Volume per atom, elastic constant C44 and density of crystals of two elements

Calculations with revPBE in SIESTA 5.4.2 yielded the volume per atom, elastic constant C44 and density of 17 crystals of two elements, which are listed below.

```
crystal	structure	volume per atom (Å³)	C44 (GPa)	density (g/cm³)
Mg4N	Pm-3m	17.863	51.4	2.07
GaRu	CsCl type	14.239	99.9	9.96
Al2Ir	P4/mmm	17.418	59.2	7.82
Al2Rh	P4/mmm	17.292	55.5	5.02
SiC	zinc blende	10.697	241.2	3.11
Ge3C	P-4m2	18.313	72.2	5.21
Li3Hg	Fm-3m	16.946	28.4	5.42
ZnO	zinc blende	12.542	63.9	5.39
ZrO2	rutile	13.243	96.4	5.15
AlSb	wurtzite	30.914	24.4	3.99
LaHg	CsCl type	29.811	27.3	9.46
TiRu	CsCl type	14.895	87.3	8.30
AlRu	CsCl type	13.690	124.5	7.77
SiGe	zinc blende	22.863	70.4	3.66
Pd3Pt	Cu3Au type	15.514	73.9	13.76
CoSi2	fluorite	13.049	81.5	4.88
AlAs	wurtzite	24.119	32.3	3.51
```

The elastic constant C44 tends to be lower where the volume per atom is larger, although the trend is not strict. One departure from the trend involves TiRu and ZnO: TiRu has the larger volume per atom of the two (14.895 Å³ versus 12.542 Å³) but the higher elastic constant C44 (87.3 GPa versus 63.9 GPa). Among the crystals considered, SiC has the highest elastic constant C44 (241.2 GPa) and AlSb the lowest (24.4 GPa).